### Calculated values of density of states near the Fermi level, work function, surface energy and mean nearest-neighbour distance for films with (100) faces

The table below gives the density of states near the Fermi level, work function, surface energy and mean nearest-neighbour distance for 11 films with (100) faces. All values were obtained from PBE calculations carried out in Quantum ESPRESSO.

| crystal | crystal structure | film | DOS within 0.2 eV of the Fermi level (states/eV per atom) | work function (eV) | surface energy (J/m²) | mean nearest-neighbour distance (Å) |
|---|---|---|---|---|---|---|
| WP2(100) | C2/m | 14.9 Å | 0.44 | 4.65 | 1.517 | 2.42 |
| Co2SeC(100) | Pmn2_1 | 7.0 Å | 0.54 | 5.14 | 0.596 | 1.93 |
| Fe2Ru(100) | Fmmm | 4.3 Å | 1.68 | 3.96 | 2.612 | 2.42 |
| Co2NiIr(100) | P2_1/m | 5.1 Å | 1.24 | 4.76 | 2.517 | 2.41 |
| Fe2CoNi(100) | I4/mmm | 5.5 Å | 1.26 | 4.63 | 2.382 | 2.47 |
| NiPtSi2(100) | Pmn2_1 | 5.3 Å | 0.46 | 4.68 | 1.550 | 2.31 |
| FeCoB2(100) | Pmn2_1 | 6.0 Å | 0.63 | 4.98 | 3.012 | 1.93 |
| NiPd(100) | Pmmn | 8.1 Å | 1.77 | 4.63 | 1.774 | 2.48 |
| TiGe2(100) | Fddd | 5.1 Å | 0.50 | 4.64 | 0.912 | 2.45 |
| SrHfRu2Ge2(100) | Pmn2_1 | 6.6 Å | 0.52 | 3.30 | 1.116 | 2.57 |
| Pt2SiGe(100) | Pmma | 9.9 Å | 0.19 | 4.71 | 0.533 | 2.47 |

The work function and the mean nearest-neighbour distance are inversely correlated: where the work function is larger, the mean nearest-neighbour distance is usually smaller. For Pt2SiGe(100) and Fe2Ru(100) the trend is reversed: Pt2SiGe(100) has the larger work function of the two (4.71 eV against 3.96 eV), while its mean nearest-neighbour distance is larger (2.47 Å against 2.42 Å). The 4 crystals that contain cobalt have a mean work function of 4.88 eV, compared with 4.37 eV for the remaining crystals.